This table summarizes calculated values of mean nearest-neighbour distance and density for 13 crystals that contain barium. Each value comes from PBE+D3(BJ), as implemented in CP2K.

| crystal | structure | mean nearest-neighbour distance (Å) | density (g/cm³) |
|---|---|---|---|
| BaSrO20 | P422 | 1.408 | 3.0 |
| BaCuSnO4 | I4mm | 2.141 | 6.4 |
| Ba2SrSn3O9 | P-3m1 | 2.250 | 6.6 |
| BaSnO3 | cubic perovskite | 2.270 | 6.8 |
| BaCa3O4 | C2/m | 2.402 | 4.2 |
| Ba2CuS3 | P-6 | 2.481 | 3.5 |
| BaSrF4 | P4/mmm | 2.594 | 4.5 |
| Ba2CuSe3 | P-6 | 2.606 | 4.1 |
| BaO | P4/nmm | 2.614 | 5.9 |
| BaSrCl2F2 | Imma | 2.743 | 4.2 |
| BaAl4 | I4/mmm | 2.840 | 3.6 |
| BaAlGa | P-6m2 | 2.932 | 4.4 |
| Ba2ZnBi2 | Ibam | 3.097 | 6.6 |

In terms of density, the table spans from BaSrO20, at 3.0 g/cm³, up to BaSnO3, at 6.8 g/cm³. There is no evident connection here between the density and the mean nearest-neighbour distance. If we separate the 3 crystals that contain tin from the rest, their mean density is 6.6 g/cm³, against 4.4 g/cm³ for the others.